Table of densities of states near the Fermi level for crystals of space group R3m

The table below lists the densities of states near the Fermi level of 12 crystals of space group R3m, calculated with PBEsol in FLEUR. The structures used here come from an earlier relaxation with PBE. Keep in mind that the mean atomic mass comes straight from the formula, not from the calculations. Calculations of this kind do not show whether all of these crystals can actually be made, and some of them exist only on paper.

| crystal | mean atomic mass (u) | DOS within 0.2 eV of the Fermi level (states/eV per atom) |
|---|---|---|
| Hg2BiCl | 161 | 0.203 |
| Au3Pd3Sn2 | 143 | 0.441 |
| AgPtRh3 | 122 | 1.530 |
| AgPtRu3 | 121 | 1.120 |
| AgInTe2 | 119 | 0.204 |
| Ta4C3 | 109 | 0.255 |
| Cu3AgPt | 99 | 0.338 |
| Cu3Ag3Sn2 | 94 | 0.238 |
| Hf4VCN4 | 83 | 0.419 |
| NiAgAsBr | 80 | 0.659 |
| AlGaSbN | 58 | 0.338 |
| TiMoCN | 42 | 0.396 |

Of all the crystals listed, AgPtRh3 comes out with the highest density of states near the Fermi level (1.530 states/eV per atom), while Hg2BiCl has the lowest (0.203 states/eV per atom). Knowing the density of states near the Fermi level of a crystal in this table tells you little about its mean atomic mass.